Table of maximum gap near the Fermi level and defect formation energy for point defects in crystals that contain tellurium

9 point defects in crystals that contain tellurium. Columns: maximum gap near the Fermi level and defect formation energy. Values calculated with PBEsol, run in Quantum ESPRESSO 7.5.

```
crystal     crystal structure                                                            defect  max. gap near the Fermi level (eV)  defect formation energy (eV)
Mo3Te2Se3S                  –  Mo vacancy (next to 2 S, 2 Se and 2 Te), sheet, cell of 26 atoms                                0.40                           5.0
Mg4TeSe3                   Cm                 Se-on-Mg antisite (site 2 of 4), cell of 32 atoms                                1.18                           3.4
Mg6Te4SeS                C2/m                        Mg vacancy (site 1 of 2), cell of 35 atoms                                0.52                           2.8
CdTe                 wurtzite                                      Cd vacancy, cell of 35 atoms                                0.74                           2.4
Na2Te            antifluorite                                 Na interstitial, cell of 25 atoms                                1.81                           2.1
Sb4Te5Se                    –                 Te vacancy (site 1 of 3), sheet, cell of 19 atoms                                0.38                           1.4
BiSbTe3                     –       Te vacancy (next to 1 Bi and 2 Sb), sheet, cell of 19 atoms                                0.39                           1.3
InSbTe2Se                   –                Te vacancy (next to 3 Sb), sheet, cell of 34 atoms                                0.21                           1.3
GeSb2Te3S                   –                         Sb-on-S antisite, sheet, cell of 28 atoms                                0.23                           1.2
```

Crystals with a higher defect formation energy mostly have a larger maximum gap near the Fermi level as well. Exception: the Mo vacancy in Mo3Te2Se3S has the higher defect formation energy (5.0 eV vs 2.1 eV for the Na interstitial in Na2Te), but its maximum gap near the Fermi level is smaller (0.40 eV vs 1.81 eV).